Crystals that contain mercury: density, volume per atom, formation energy and bulk modulus

The following table gives the density, volume per atom, formation energy and bulk modulus for 17 crystals that contain mercury. The values are results of r2SCAN calculations run in the unnamed code.

```
crystal,structure,density (g/cm³),volume per atom (Å³),formation energy (eV/atom),bulk modulus (GPa)
HgCdTe2,R3m,6.7,35.379,-0.3794,40.2
CdHg2Te2Se,P3m1,7.1,33.279,-0.3534,43.0
Ag2HgSiTe4,I-42m,6.3,31.605,-0.1359,44.4
Cd3HgTe2SeS,Cm,6.0,31.093,-0.5367,45.9
Au2HgSiTe4,I-42m,7.6,30.962,-0.0702,52.1
Hg3TeS2,P3m1,7.6,29.039,-0.1797,49.6
Hg3PbS4,P-43m,6.9,28.217,-0.2603,51.7
Zn5HgTe5S,P3m1,5.9,28.113,-0.5085,49.9
Cu2HgSiTe4,I-42m,6.4,28.009,-0.1504,53.6
ZnHg3Se4,P-43m,7.4,27.698,-0.3898,53.3
ZnHg3Se4,Cm,7.4,27.692,-0.3807,51.1
Hg3SeS2,Imm2,7.6,27.164,-0.2344,55.5
HgS,P6_3mc,7.4,26.061,-0.2270,58.3
ZnHgSe2,P6_3mc,6.8,25.962,-0.5174,55.7
MgHg4S5,I-4m2,6.5,25.316,-0.5113,58.7
BeCdHgSe3,P3m1,6.2,24.941,-0.5383,54.9
Mg2CdHg3O6,C2/m,8.3,14.305,-1.4043,101.1
```

The crystals Mg2CdHg3O6 and HgCdTe2 mark the two ends of the range in bulk modulus, with 101.1 GPa and 40.2 GPa, respectively. The data suggest an inverse link between volume per atom and bulk modulus, in the sense that a lower bulk modulus is mostly found together with a larger volume per atom.

Against this tendency, Au2HgSiTe4 has a larger volume per atom than Zn5HgTe5S (30.962 Å³ and 28.113 Å³) but a higher bulk modulus (52.1 GPa and 49.9 GPa). Along the series Cu2HgSiTe4 53.6 GPa, Ag2HgSiTe4 44.4 GPa, Au2HgSiTe4 52.1 GPa, in which a single element is replaced by the next one down its group, the bulk modulus does not change monotonically.